Calculated values of density of states near the Fermi level, work function and net spin moment per atom: films with (001) faces

This entry collects density of states near the Fermi level, work function and net spin moment per atom for 6 films with (001) faces. The values come from vdW-DF-cx calculations carried out in SIESTA 5.4.2. All structures used here had previously been relaxed with PBE.

```
crystal      crystal structure    film  DOS within 0.2 eV of the Fermi level (states/eV per atom)  work function (eV)  net moment per atom (μB)
Fe3Ni2(001)               Immm  20.0 Å                                                        0.9                 4.0                     1.833
CoNiPt(001)               P2/m  12.8 Å                                                        1.3                 5.0                     0.971
Ni3Pt2(001)               C2/m  12.6 Å                                                        1.6                 4.5                     0.583
Co3Cu2(001)               Immm   6.3 Å                                                        1.0                 4.3                     0.993
NiPd(001)                 Pmmn  16.2 Å                                                        1.8                 4.6                     0.537
FeCo4(001)                Immm  18.9 Å                                                        1.1                 4.1                     1.823
```

The largest net spin moment per atom here belongs to Fe3Ni2(001) (1.833 μB), and the smallest to NiPd(001) (0.537 μB). On the whole, the density of states near the Fermi level tends to be lower where the net spin moment per atom is larger. FeCo4(001) and Co3Cu2(001) run against this trend. The net spin moment per atom of FeCo4(001) is larger (1.823 μB versus 0.993 μB), while its density of states near the Fermi level is higher (1.1 states/eV per atom versus 1.0 states/eV per atom).